Mean nearest-neighbour distance, density of states near the Fermi level and formation energy of crystals that contain aluminium

Below are mean nearest-neighbour distance, density of states near the Fermi level and formation energy of 9 crystals that contain aluminium. All values were calculated with PBEsol in VASP 6.6.1.

| crystal | structure | mean nearest-neighbour distance (Å) | DOS within 0.2 eV of the Fermi level (states/eV per atom) | formation energy (eV/atom) |
|---|---|---|---|---|
| La2Al3Sn | Pmm2 | 2.82 | 0.43 | -0.56 |
| NbAlMo | P3m1 | 2.71 | 0.55 | -0.16 |
| TiAlIr4 | F-43m | 2.69 | 0.82 | -0.17 |
| Al3NiPtIr | P4mm | 2.55 | 0.31 | -0.85 |
| Al3CoPtIr | P4mm | 2.54 | 0.38 | -0.83 |
| Al4Co2CuPt | P1 | 2.41 | 0.69 | -0.57 |
| AlSb2As2N | I-4m2 | 2.36 | 0.38 | 0.27 |
| AlB2Sb2P | I-4m2 | 2.23 | 0.27 | 0.30 |
| Ta3AlC4 | C2/m | 2.18 | 0.25 | -0.44 |

The density of states near the Fermi level is highest for TiAlIr4, at 0.82 states/eV per atom, and lowest for Ta3AlC4, at 0.25 states/eV per atom. Where the density of states near the Fermi level is higher, the mean nearest-neighbour distance is usually larger too. An exception: TiAlIr4 has a higher density of states near the Fermi level than La2Al3Sn (0.82 states/eV per atom against 0.43 states/eV per atom), while its mean nearest-neighbour distance is smaller (2.69 Å against 2.82 Å).